Here we give the maximum gap near the Fermi level and change in volume per atom for 13 point defects in crystals that contain sulfur. These are calculated values, obtained with rev-vdW-DF2 in VASP.

```
crystal,crystal structure,defect,max. gap near the Fermi level (eV),change in volume (%)
AgBiSCl2,Cmcm,"Zr-doped, cell of 30 atoms",1.178,-1.7
GeS,Pnma,"6.25% Br, +1.2% biaxial strain in the (100) plane",1.168,0.6
MnPS3,C2/m,"Ge-doped, cell of 30 atoms",0.833,2.0
WSeS,P-6m2,"Mo-doped, cell of 24 atoms",0.769,-0.1
Sb4Se3S3,Pm,8.33% As,0.690,-0.4
WMoSe2S2,P-6m2,"Ta-doped, cell of 24 atoms",0.643,0.3
WMo3Se3S5,Pm,"As-doped, cell of 24 atoms",0.636,-0.3
WMo3S8,Pmm2,"As-doped, cell of 24 atoms",0.605,-0.2
Ge2TeS,R3m,14.3% N,0.553,-1.4
Sn2H2S,C2/m,"F-doped, cell of 30 atoms",0.425,-2.0
Se5S,P1,10% Sb,0.327,0.9
TiS3,P2_1/m,"Sc-doped, cell of 32 atoms",0.283,1.3
W4Se5S3,P3m1,16.7% As,0.264,0.4
```

- The largest maximum gap near the Fermi level in the table, 1.178 eV, is found for Zr-doped AgBiSCl2. At the other end, W4Se5S3 with 16.7% As has the smallest maximum gap near the Fermi level, 0.264 eV.
- We see no consistent pattern linking maximum gap near the Fermi level to change in volume per atom among these crystals.
- With almost equal maximum gap near the Fermi level, 1.178 eV for Zr-doped AgBiSCl2 and 1.168 eV for GeS with 6.25% Br, the two crystals still differ clearly in change in volume per atom: -1.7 % and 0.6 %.